**Calculated longitudinal speed of sound, volume per atom and Young's modulus of crystals that contain tellurium**

The table lists the longitudinal speed of sound, volume per atom and Young's modulus of 11 crystals that contain tellurium. All values were calculated with r2SCAN in the unnamed code.

| crystal | longitudinal speed of sound (km/s) | volume per atom (Å³) | Young's modulus (GPa) |
|---|---|---|---|
| Ca2Mg4Te5S (C2/m) | 4.4 | 26.8 | 71.4 |
| FeTeS (Pmn2_1) | 5.9 | 17.3 | 221.3 |
| In4Cu4Te3SeS4 (P1) | 4.1 | 24.8 | 61.5 |
| GaAg2BTeSe3 (P1) | 3.6 | 23.2 | 49.4 |
| ZnCd3Te2Se2 (Cmm2) | 3.5 | 30.2 | 45.2 |
| ZnAl2Te4 (P-42m) | 3.8 | 30.8 | 57.6 |
| Zn3TeS2 (P3m1) | 4.7 | 22.4 | 80.2 |
| MgNi5Te6 (P-31m) | 4.0 | 19.5 | 68.6 |
| Mg3Te2Se (Immm) | 4.7 | 24.4 | 89.6 |
| Zn5CdTe5S (P3m1) | 3.8 | 28.1 | 57.1 |
| Zr6TeSe5 (P-62m) | 5.4 | 20.7 | 171.3 |

The volume per atom tends to fall as the Young's modulus rises. It is mostly smaller where the Young's modulus is higher. Ca2Mg4Te5S and GaAg2BTeSe3 break the tendency. With 71.4 GPa, the Young's modulus of Ca2Mg4Te5S is higher than the 49.4 GPa of GaAg2BTeSe3. Its volume per atom, 26.8 Å³, is larger than the 23.2 Å³ of GaAg2BTeSe3. The volume per atom is largest for ZnAl2Te4 and smallest for FeTeS. The values are 30.8 Å³ and 17.3 Å³.